Data: minimum direct gap, ionisation energy and electron affinity of films with (10-10) faces

Below are minimum direct gap, ionisation energy and electron affinity for 8 films with (10-10) faces. The values were computed with PBE+D3(BJ), using VASP. The crystal structures were relaxed beforehand with PBE.

| crystal | crystal structure | film | minimum direct gap (eV) | ionisation energy (eV) | electron affinity (eV) |
|---|---|---|---|---|---|
| MgZnO2(10-10) | R-3m | 4.4 Å | 0.87 | 4.1 | 3.254 |
| AlN(10-10) | P6_3/mmc | 11.5 Å | 1.76 | 4.7 | 2.909 |
| SiC(10-10) | wurtzite | 21.4 Å, H-capped | 2.83 | 4.9 | 2.461 |
| GaP(10-10) | wurtzite | 16.8 Å | 1.48 | 5.2 | 3.809 |
| AlAs(10-10) | wurtzite | 10.5 Å | 1.66 | 5.3 | 3.767 |
| GaN(10-10) | wurtzite | 11.2 Å | 1.48 | 5.7 | 4.217 |
| ZnO(10-10) | wurtzite | 8.5 Å | 1.03 | 5.8 | 4.785 |
| CdS(10-10) | wurtzite | 7.3 Å | 1.62 | 6.0 | 4.346 |

As a tendency, electron affinity is larger in crystals whose ionisation energy is higher. One exception: SiC(10-10), with ionisation energy 4.9 eV, has an electron affinity of 2.461 eV, while MgZnO2(10-10), with ionisation energy 4.1 eV, has 3.254 eV. So SiC(10-10) has the higher ionisation energy but its electron affinity is smaller. The largest electron affinity belongs to ZnO(10-10), at 4.785 eV. The smallest belongs to SiC(10-10), at 2.461 eV.